**Crystals that contain lead and their densities of states near the Fermi level**

For 6 crystals that contain lead, the table gives densities of states near the Fermi level. The values come from revPBE calculations run in PySCF. Before these calculations, all structures had been relaxed with PBEsol. The mean atomic mass is not a calculated result. It follows from the formula.

| crystal | DOS within 0.2 eV of the Fermi level (states/eV per atom) | mean atomic mass (u) |
|---|---|---|
| GePbB2C (Ima2) | 0.17 | 62.7 |
| LiPb (CsCl type) | 0.34 | 107.1 |
| La2CdPd4Pb (P-3m1) | 0.58 | 127.9 |
| AgPbAs (P4_2/mmc) | 0.25 | 130.0 |
| HgPbTeS (P4/mmm) | 0.33 | 141.9 |
| GeSnPb2 (Pmm2) | 0.24 | 151.4 |

The highest density of states near the Fermi level in the table belongs to La2CdPd4Pb, at 0.58 states/eV per atom, and the lowest to GePbB2C, at 0.17 states/eV per atom. No clear trend links mean atomic mass to density of states near the Fermi level in this set. The mean atomic mass barely separates La2CdPd4Pb (127.9 u) from AgPbAs (130.0 u), whereas the density of states near the Fermi level does: 0.58 states/eV per atom against 0.25 states/eV per atom. Some of these crystals exist only on paper, and calculations like these cannot show which ones can be made.